Computed volume per atom and density across crystals of space group P-6m2

For 10 crystals of space group P-6m2, I calculated volume per atom and density with r2SCAN in VASP, and the table collects them. The column for mean atomic mass doesn't depend on the calculations at all, only on the formula.

<table>
<tr><th>crystal</th><th>volume per atom (Å³)</th><th>mean atomic mass (u)</th><th>density (g/cm³)</th></tr>
<tr><td>Ti2Nb3N5</td><td>10.59</td><td>44.45</td><td>7.0</td></tr>
<tr><td>Co6NiAg</td><td>11.53</td><td>65.02</td><td>9.4</td></tr>
<tr><td>Mg5CdO6</td><td>11.93</td><td>27.49</td><td>3.8</td></tr>
<tr><td>HfCo6Si2Ge4</td><td>12.43</td><td>67.60</td><td>9.0</td></tr>
<tr><td>Ni4GeSn</td><td>12.62</td><td>71.02</td><td>9.3</td></tr>
<tr><td>HfTaAlC</td><td>15.23</td><td>99.61</td><td>10.9</td></tr>
<tr><td>In3Pd8Sn</td><td>16.75</td><td>109.54</td><td>10.9</td></tr>
<tr><td>Ni2SnBi</td><td>18.04</td><td>111.27</td><td>10.2</td></tr>
<tr><td>Mg6AuPt</td><td>18.19</td><td>67.23</td><td>6.1</td></tr>
<tr><td>In3Br2Cl</td><td>34.51</td><td>89.95</td><td>4.3</td></tr>
</table>

Of all entries, In3Br2Cl shows the largest volume per atom, 34.51 Å³, and Ti2Nb3N5 the smallest, 10.59 Å³. Mostly, the crystals with a higher mean atomic mass also show a larger volume per atom. Against the tendency, HfTaAlC and Mg6AuPt stand the other way round in volume per atom: HfTaAlC has the higher mean atomic mass (99.61 u vs. 67.23 u), but a volume per atom of 15.23 Å³, which is smaller than 18.19 Å³. There is also a mismatch between In3Pd8Sn and In3Br2Cl. With 109.54 u, In3Pd8Sn has a higher mean atomic mass than In3Br2Cl at 89.95 u, and still the volume per atom of In3Pd8Sn, 16.75 Å³, is smaller than the 34.51 Å³ found for In3Br2Cl.